We use VASP with PBE to calculate the density, formation energy and lattice parameter a of 8 crystals of space group P312 that contain tellurium. The table shows the results. The mean atomic mass does not come from the calculations. It follows directly from the chemical formula.

| crystal | density (g/cm³) | formation energy (eV/atom) | a (Å) | mean atomic mass (u) |
|---|---|---|---|---|
| MnCdTe2 | 6.513 | −0.15 | 7.367 | 105.6 |
| Mn3ZnCd2Te6 | 6.473 | −0.12 | 7.288 | 101.7 |
| Mn3Zn2CdTe6 | 6.481 | −0.12 | 7.210 | 97.8 |
| MnZnTe2 | 6.475 | −0.12 | 7.133 | 93.9 |
| SrGeTeSe6 | 4.709 | −0.29 | 6.709 | 84.6 |
| SrGeTeS6 | 3.469 | −0.34 | 6.328 | 53.4 |
| LuTiTeO6 | 6.525 | −2.38 | 5.262 | 49.6 |
| SrGeTeO6 | 5.053 | −1.82 | 5.150 | 42.6 |

In this table, the mean atomic mass and the lattice parameter a put the crystals in precisely the same order.